Calculated values of the formation energies follow for 9 crystals of space group Pmmm. The method is r2SCAN, and the program is GPAW. Unlike the other columns, the mean atomic mass is fixed by the chemical formula.

```json
[
  {"crystal": "Ge3SnS4", "formation energy (eV/atom)": -0.208, "mean atomic mass (u)": 58.1},
  {"crystal": "Ge3SnTe4", "formation energy (eV/atom)": -0.048, "mean atomic mass (u)": 105.9},
  {"crystal": "Ta3NbRu4", "formation energy (eV/atom)": -0.332, "mean atomic mass (u)": 130.0},
  {"crystal": "Ge4SeS3", "formation energy (eV/atom)": -0.157, "mean atomic mass (u)": 58.2},
  {"crystal": "InCuAu2", "formation energy (eV/atom)": -0.110, "mean atomic mass (u)": 143.1},
  {"crystal": "Ge3SnSe4", "formation energy (eV/atom)": -0.191, "mean atomic mass (u)": 81.6},
  {"crystal": "TaRuO4", "formation energy (eV/atom)": -2.076, "mean atomic mass (u)": 57.7},
  {"crystal": "Co2PdRuSi8", "formation energy (eV/atom)": -0.327, "mean atomic mass (u)": 45.8},
  {"crystal": "HfSi2GeO8", "formation energy (eV/atom)": -2.581, "mean atomic mass (u)": 36.3}
]
```

Highest value of formation energy: Ge3SnTe4, −0.048 eV/atom. Lowest value: HfSi2GeO8, −2.581 eV/atom. Crystals with a higher mean atomic mass mostly have a higher formation energy as well. An exception: Ta3NbRu4, with a higher mean atomic mass than Ge4SeS3 (130.0 u against 58.2 u), has a formation energy of −0.332 eV/atom, which is lower than the −0.157 eV/atom of Ge4SeS3. For Ge3SnS4, the mean atomic mass is 58.1 u and the formation energy is −0.208 eV/atom. For TaRuO4, these are 57.7 u and −2.076 eV/atom. The mean atomic mass is nearly the same, the formation energy clearly is not. Along Ge3SnS4 −0.208 eV/atom, Ge3SnSe4 −0.191 eV/atom, Ge3SnTe4 −0.048 eV/atom, the formation energy grows at each step as one element is replaced by the next in its group.